## Crystals of three elements and their calculated Debye temperature, maximum zone-centre phonon frequency without LO shift and elastic constant C11

This table reports calculated Debye temperature, maximum zone-centre phonon frequency without LO shift and elastic constant C11 for 9 crystals of three elements. The calculations were made with PET-OMat-S in UPET.

| crystal | structure | elastic Debye temperature (K) | max. phonon at Γ, no LO shift (cm⁻¹) | C11 (GPa) |
|---|---|---|---|---|
| InCuAu2 | P4/mmm | 155.38 | 147 | 128.4 |
| In2Pd2Bi | P3m1 | 168.08 | 176 | 103.1 |
| Ni2AsI | P-6m2 | 195.97 | 237 | 126.4 |
| Ni2PBr | P-4m2 | 205.97 | 460 | 100.4 |
| Pt6Si2Ge | P-6 | 214.45 | 353 | 251.4 |
| ZrNiGe | P6_3mc | 427.67 | 251 | 253.2 |
| MnCo2Ge | Heusler | 471.44 | 265 | 270.6 |
| LiRuP | P-62m | 483.69 | 496 | 297.1 |
| ErNbC2 | R-3m | 560.11 | 646 | 388.8 |

The table shows a general trend of higher Debye temperatures in crystals with higher maximum zone-centre phonon frequencies without LO shift. Compared with ZrNiGe, Ni2PBr has a higher maximum zone-centre phonon frequency without LO shift, 460 cm⁻¹ against 251 cm⁻¹. Its Debye temperature, however, is lower: 205.97 K for Ni2PBr and 427.67 K for ZrNiGe. Of the crystals in the table, ErNbC2 has the highest maximum zone-centre phonon frequency without LO shift (646 cm⁻¹) and InCuAu2 the lowest (147 cm⁻¹).